Using MACE-MPA-0 in MACE, we calculated the mean nearest-neighbour distance, maximum zone-centre phonon frequency without LO shift and density of 14 crystals that contain zinc, and the results are collected in the table below. The mean atomic mass needs no calculation of this kind, as it follows from the formula alone.

```
crystal     structure  mean nearest-neighbour distance (Å)  max. phonon at Γ, no LO shift (cm⁻¹)  density (g/cm³)  mean atomic mass (u)
Y3Zn2Ag        P4/mmm                                 3.11                                130.69            5.981                    84
ZnPb3Te2S2     P4/mmm                                 3.03                                153.28            7.049                   126
LaZn2InAs      P4/nmm                                 2.78                                188.87            6.778                    92
Zn4CdNiAu2       R-3m                                 2.61                                174.61           10.985                   103
Mn3Zn4W        P4/mmm                                 2.61                                249.12            9.039                    76
ZnHgSeS          P3m1                                 2.48                                247.77            6.213                    94
Ca8ZnCdO10       R-3m                                 2.38                                516.76            4.015                    33
Y2ZnO4            R3m                                 2.12                                576.09            4.892                    44
CaZnRh4O8       F-43m                                 2.07                                571.52            6.232                    46
Zn2GaAgO4        P2/m                                 2.03                                599.91            6.545                    47
Mg3Zn2GeO6       P3m1                                 2.00                                560.47            3.983                    31
Zn2SiGeN4          Pc                                 1.87                                839.38            5.312                    36
ZnSiO3            R32                                 1.85                                784.27            5.119                    28
Zn4B3SbO10         Cm                                 1.59                               1324.66            4.389                    32
```

Y3Zn2Ag has the largest mean nearest-neighbour distance in the table, 3.11 Å, and Zn4B3SbO10 the smallest mean nearest-neighbour distance, 1.59 Å. As a loose trend, the mean nearest-neighbour distance is smaller in those crystals whose maximum zone-centre phonon frequency without LO shift is higher. The trend is not without exceptions. The maximum zone-centre phonon frequency without LO shift of Y2ZnO4 is higher than that of Mg3Zn2GeO6, 576.09 cm⁻¹ compared with 560.47 cm⁻¹, but the mean nearest-neighbour distance of Y2ZnO4 is larger: 2.12 Å against 2.00 Å.